Calculated lattice parameter c, volume per atom and density of crystals of space group P6_422 that contain oxygen

This table gives lattice parameter c, volume per atom and density for 6 crystals of space group P6_422 that contain oxygen. The values are not measured. They were calculated with PBE, using CP2K.

<table>
<tr><th>crystal</th><th>c (Å)</th><th>volume per atom (Å³)</th><th>density (g/cm³)</th></tr>
<tr><td>CO2</td><td>4.6735</td><td>8.3</td><td>2.94</td></tr>
<tr><td>SiO2</td><td>5.5840</td><td>13.9</td><td>2.39</td></tr>
<tr><td>GeO2</td><td>5.9646</td><td>16.9</td><td>3.43</td></tr>
<tr><td>TiO2</td><td>6.3249</td><td>20.2</td><td>2.19</td></tr>
<tr><td>SnO2</td><td>6.6589</td><td>23.3</td><td>3.58</td></tr>
<tr><td>HfO2</td><td>6.7406</td><td>24.4</td><td>4.77</td></tr>
</table>

The volume per atom is largest for HfO2, at 24.4 Å³, and smallest for CO2, at 8.3 Å³. Every crystal holds the same position whether the table is sorted by volume per atom or by lattice parameter c.